Table of density, volume per atom and minimum direct gap: crystals of space group P2_13

The table gives density, volume per atom and minimum direct gap for 9 crystals of space group P2_13, calculated with PBE in VASP 6.6.1.

| crystal | density (g/cm³) | volume per atom (Å³) | minimum direct gap (eV) |
|---|---|---|---|
| FeSi | 6.34 | 11.00 | 0.169 |
| RuSi | 8.08 | 13.27 | 0.323 |
| OsGe | 14.40 | 15.15 | 0.359 |
| PtSnSe | 10.11 | 21.50 | 0.699 |
| Na3BiSe3 | 4.64 | 26.30 | 1.931 |
| Na3AsSe3 | 3.47 | 26.01 | 2.054 |
| Na3SbSe3 | 3.79 | 26.76 | 2.074 |
| Na3PSe3 | 3.11 | 25.70 | 2.192 |
| GaHO2 | 5.45 | 7.82 | 2.442 |

OsGe has the highest density in the table, at 14.40 g/cm³, and Na3PSe3 the lowest, at 3.11 g/cm³. Crystals with a larger minimum direct gap mostly have a lower density. One exception: GaHO2 has a larger minimum direct gap than Na3AsSe3, 2.442 eV against 2.054 eV, but a higher density, 5.45 g/cm³ against 3.47 g/cm³.